For 7 crystals that contain tin, the table gives the mean nearest-neighbour distance, density and band gap as calculated with PBE+D3. The calculations were run in CP2K. The mean atomic mass in the table is not a result of the calculations. It follows directly from the chemical formula.

| crystal | mean nearest-neighbour distance (Å) | density (g/cm³) | band gap (eV) | mean atomic mass (u) |
|---|---|---|---|---|
| SrSnO3 (cubic perovskite) | 2.23 | 6.040 | 0.66 | 51 |
| SnSe2 (I-42d) | 2.58 | 4.891 | 1.11 | 92 |
| Sn4Te2Se5S (P3m1) | 2.79 | 5.754 | 0.00 | 96 |
| Si3SnC4 (P-43m) | 1.95 | 4.457 | 1.88 | 31 |
| SiSn3C4 (P-43m) | 2.03 | 6.087 | 1.81 | 54 |
| GeSn (wurtzite) | 2.69 | 5.295 | 0.00 | 96 |
| CuAuSn2 (Pnnm) | 2.70 | 9.821 | 0.00 | 124 |

As a general tendency, the band gap and the mean nearest-neighbour distance move in opposite directions: crystals whose band gap is larger usually have a smaller mean nearest-neighbour distance. SrSnO3 and SnSe2 are one counterexample. The band gap of SnSe2 (1.11 eV) is larger than that of SrSnO3 (0.66 eV), but the mean nearest-neighbour distance of SnSe2 (2.58 Å) is larger than that of SrSnO3 (2.23 Å).